## Calculated shear modulus and mean nearest-neighbour distance of crystals of space group Amm2

Listed below are 12 crystals of space group Amm2 together with their shear modulus and mean nearest-neighbour distance. All values were calculated with PET-OMat-S using UPET 0.3.1.

```
crystal     shear modulus (GPa)  mean nearest-neighbour distance (Å)
GaCu4Ag2Sn                   29                               2.6240
AgAu2Pd3                     39                               2.8481
Al8As5P3                     42                               2.4232
ZrTiCr2Fe2                   55                               2.4978
TiTaMo4                      62                               2.7188
ZrTi9Ge6                     78                               2.6065
ZrHfTi2Si8                   87                               2.5426
Fe2CoNi8Pt                   89                               2.4705
AlB3P4                       89                               2.0299
Zr2HfTi5N4                  103                               2.1295
CoNiB2                      121                               1.9453
Nb3V2N5                     219                               2.1568
```

For Nb3V2N5, a shear modulus of 219 GPa is calculated, which is the highest in the table. The lowest shear modulus is that of GaCu4Ag2Sn, 29 GPa. Crystals with a higher shear modulus tend to have a smaller mean nearest-neighbour distance. An exception is found for ZrTi9Ge6 and Al8As5P3: the shear modulus of ZrTi9Ge6 is higher (78 GPa against 42 GPa), yet its mean nearest-neighbour distance is larger (2.6065 Å against 2.4232 Å).

Calculations like these leave open whether all listed crystals can be made, since some of them exist only on paper.